Below are calculated values of Debye temperature, band gap and volume per atom for 10 crystals of two elements. All calculations used SCAN in GPAW.

```
crystal            elastic Debye temperature (K)  band gap (eV)  volume per atom (Å³)
LiF (rock salt)                            768.5         10.067                  8.07
LiH (rock salt)                           1179.0          3.595                  8.11
SiC (zinc blende)                         1186.3          1.710                 10.37
SnC (zinc blende)                          485.3          0.934                 16.00
LiCl (rock salt)                           445.2          7.271                 16.69
GaP (wurtzite)                             444.8          1.699                 20.52
LiBr (rock salt)                           281.4          5.874                 20.58
InP (wurtzite)                             306.6          1.045                 25.47
PbS (rock salt)                            232.0          0.585                 26.35
LiI (rock salt)                            205.6          5.006                 27.28
```

- The Debye temperature ranges from 205.6 K for LiI to 1186.3 K for SiC.
- The volume per atom and the Debye temperature tend to move in opposite directions. Where the volume per atom is larger, the Debye temperature is mostly lower.
- Compare SiC and LiF. The volume per atom is 10.37 Å³ for SiC and 8.07 Å³ for LiF, and the Debye temperature is 1186.3 K for SiC and 768.5 K for LiF. The crystal with the larger volume per atom thus has the higher Debye temperature, against the tendency.
- With a volume per atom of 8.07 Å³ for LiF and 8.11 Å³ for LiH, the two are almost equal in volume per atom. Their Debye temperature, at 768.5 K and 1179.0 K, is not.